We calculated the mean nearest-neighbour distance, density of states near the Fermi level and density of 9 crystals that contain vanadium with HISS, using the unnamed code, and collected the results in the table below. No calculation was needed for the mean atomic mass. It is fixed by each formula.

\begin{tabular}{lrrrr}
\hline
crystal & mean nearest-neighbour distance (Å) & DOS within 0.2 eV of the Fermi level (states/eV per atom) & density (g/cm³) & mean atomic mass (u) \\
\hline
V2W (I4/mmm) & 2.603 & 0.943 & 11.5 & 95.24 \\
TiV2N (P4/nmm) & 2.081 & 0.502 & 6.0 & 40.94 \\
VW2 (I4/mmm) & 2.657 & 0.415 & 15.8 & 139.54 \\
VMo2 (I4/mmm) & 2.648 & 0.353 & 9.3 & 80.95 \\
Ti2VMoN2 (Imm2) & 1.973 & 0.350 & 6.5 & 45.11 \\
Nb2VCN2 (I4/mmm) & 2.067 & 0.303 & 7.5 & 46.13 \\
Nb2V3Mo (R-3m) & 2.664 & 0.253 & 7.9 & 72.43 \\
VSi2 (Fddd) & 2.423 & 0.208 & 4.9 & 35.70 \\
VPbO2 (R-3m) & 2.141 & 0.080 & 8.4 & 72.53 \\
\hline
\end{tabular}

Ranking the crystals by mean atomic mass gives the same sequence as ranking them by density, without a single exception.